For 10 crystals of two elements, the volume per atom and net spin moment per atom were calculated with PBEsol in VASP 6.6.1. The values are given below.

```
crystal    structure  volume per atom (Å³)  net moment per atom (μB)
VPb3           Pm-3n                  25.8                       0.8
MnBi       NiAs type                  21.8                       1.7
Mn5Se8          C2/m                  17.7                       0.2
MgRu2    cubic Laves                  15.6                       0.3
NiPt4           I4/m                  14.2                       0.2
CoGe           P-3m1                  13.7                       0.7
MnZn3       P6_3/mmc                  13.2                       0.7
MnMo            Cmmm                  13.2                       0.7
FeCo3          Fm-3m                  10.7                       1.9
Co2B            Fddd                   8.4                       0.6
```

In this set, the volume per atom and the net spin moment per atom appear unrelated.